### Crystals of two elements compared by minimum direct gap and effective electron mass

The table lists the minimum direct gap and effective electron mass of 9 crystals of two elements, calculated with LDA in GPAW with local orbitals. All structures were taken from an earlier relaxation with r2SCAN+D3(BJ). Mean atomic mass follows from the formula alone and is not a result of the calculations.

```
crystal  structure  minimum direct gap (eV)  electron mass (mₑ)  mean atomic mass (u)
H2O         P4_2nm                     5.55                 0.4                   6.0
H2S         P4_2nm                     4.29                 0.3                  11.4
SiF4          C2/c                     7.94                 1.3                  20.8
GeF4          C2/c                     5.54                 1.0                  29.7
As2S3         Pnma                     1.04                 0.3                  49.2
TeCl2       rutile                     0.60                 0.6                  66.2
TeBr2       rutile                     0.54                 0.4                  95.8
TeI4      I4_1/amd                     1.35                 1.2                 127.0
AuBr      P4_2/ncm                     1.40                 0.4                 138.4
```

No crystal in the table exceeds the minimum direct gap of SiF4, 7.94 eV, and none falls below that of TeBr2, 0.54 eV. Crystals with larger minimum direct gaps mostly have lower mean atomic masses.

AuBr and TeCl2 go against this. AuBr has the larger minimum direct gap (1.40 eV against 0.60 eV), yet its mean atomic mass, 138.4 u, is higher than that of TeCl2, 66.2 u. Crystals that contain tellurium, 3 in number, average 0.83 eV in minimum direct gap, compared with 4.29 eV for the rest.